The maximum zone-centre phonon frequency without LO shift, bulk modulus and mean nearest-neighbour distance of 15 crystals that contain antimony have been calculated with PBE, using VASP. The results are collected in the following table.

| crystal | max. phonon at Γ, no LO shift (cm⁻¹) | bulk modulus (GPa) | mean nearest-neighbour distance (Å) |
|---|---|---|---|
| PbSb (rock salt) | 71.4 | 42 | 3.19 |
| K2Mg2SbP (P3m1) | 304.6 | 21 | 2.93 |
| Li2AgSb (Cmcm) | 355.3 | 32 | 2.79 |
| GaInSb2 (Pmc2_1) | 199.8 | 40 | 2.74 |
| AlGa2In2Sb5 (Imm2) | 289.3 | 42 | 2.73 |
| GaIn3SbAs3 (Pm) | 220.1 | 46 | 2.63 |
| LiBeSb (P6_3/mmc) | 545.7 | 38 | 2.62 |
| Ga5Sb4As (Imm2) | 234.1 | 47 | 2.61 |
| AlIn2SbP2 (I-4m2) | 363.2 | 56 | 2.56 |
| AlGa3Sb2As2 (Cm) | 339.2 | 51 | 2.54 |
| Al3SbAs2 (I-4m2) | 357.8 | 60 | 2.53 |
| AlNi2Sb (Pmm2) | 312.0 | 118 | 2.47 |
| Al2BSb2As (P3m1) | 567.2 | 63 | 2.39 |
| Ba2AlSbO6 (P4/mmm) | 636.5 | 135 | 2.16 |
| TaSbO5 (Pm) | 859.0 | 177 | 1.94 |

Of all entries, TaSbO5 has the highest bulk modulus, at 177 GPa, while K2Mg2SbP has the lowest, at 21 GPa. A tendency is seen for the bulk modulus to fall as the mean nearest-neighbour distance rises: a larger mean nearest-neighbour distance mostly goes with a lower bulk modulus. An exception is found in PbSb and LiBeSb: the mean nearest-neighbour distance of PbSb is larger (3.19 Å against 2.62 Å), yet its bulk modulus is higher (42 GPa against 38 GPa).